## Calculated density of states near the Fermi level, Fermi velocity and formation energy of crystals that contain niobium

For 10 crystals that contain niobium, the density of states near the Fermi level, Fermi velocity and formation energy were calculated in SIESTA 5.4.2 with PBE, and the table collects the results.

```
crystal            DOS within 0.2 eV of the Fermi level (states/eV per atom)  mean Fermi velocity (×10⁵ m/s)  formation energy (eV/atom)
NbAl (P-3m1)                                                           0.713                             3.9                     -0.0218
NbVCN (P3m1)                                                           0.672                             2.7                     -0.7622
TiNbRu2 (P4/mmm)                                                       0.794                             3.4                     -0.4881
NbW3 (Cu3Au type)                                                      1.471                             3.4                      0.4985
NbVC2 (P4/mmm)                                                         0.523                             5.0                     -0.5128
NbW2Mo (P2/m)                                                          0.425                             7.5                     -0.0641
NbAu (P4/mmm)                                                          0.988                             5.1                      0.0558
TaNbCN (Pmm2)                                                          0.545                             3.7                     -0.8470
NbNiWMo (F-43m)                                                        1.233                             2.6                      0.1029
Nb2CO (P3m1)                                                           0.298                             2.8                     -0.8867
```

Where the density of states near the Fermi level was higher, the formation energy was usually higher too. One exception was NbVCN: its density of states near the Fermi level was higher than that of NbW2Mo (0.672 states/eV per atom against 0.425 states/eV per atom), yet its formation energy was lower (-0.7622 eV/atom against -0.0641 eV/atom). Averaged over the 4 crystals that contain carbon, the formation energy was -0.7522 eV/atom, compared with 0.0139 eV/atom for the others. At the top of the range in formation energy stood NbW3 with 0.4985 eV/atom, and at the bottom Nb2CO with -0.8867 eV/atom.